# Calculated Young's modulus, effective hole mass, lattice parameter c and bulk modulus of crystals of space group R3 that contain oxygen

We compute the Young's modulus, effective hole mass, lattice parameter c and bulk modulus of 6 crystals of space group R3 that contain oxygen with LDA, using CP2K 2026.2, and collect the results in the table below.

| crystal | Young's modulus (GPa) | hole mass (mₑ) | c (Å) | bulk modulus (GPa) |
|---|---|---|---|---|
| Mg2TiSiO6 | 272 | 1.67 | 13.46 | 193 |
| Al3BiO6 | 258 | 1.61 | 13.29 | 191 |
| ScGaIn2O6 | 197 | 1.93 | 14.11 | 195 |
| MgTi2GeO6 | 144 | 5.54 | 14.11 | 165 |
| TiCd2SnO6 | 136 | 1.18 | 14.73 | 162 |
| Cd2BiSbO6 | 107 | 2.09 | 14.32 | 124 |

The Young's modulus and the lattice parameter c run in opposite directions: where the Young's modulus is higher, the lattice parameter c is usually smaller. Mg2TiSiO6 and Al3BiO6 illustrate a departure: the Young's modulus is 272 GPa for Mg2TiSiO6 and 258 GPa for Al3BiO6, but the lattice parameter c of Mg2TiSiO6 (13.46 Å) is larger than that of Al3BiO6 (13.29 Å). The largest lattice parameter c belongs to TiCd2SnO6 (14.73 Å) and the smallest lattice parameter c to Al3BiO6 (13.29 Å).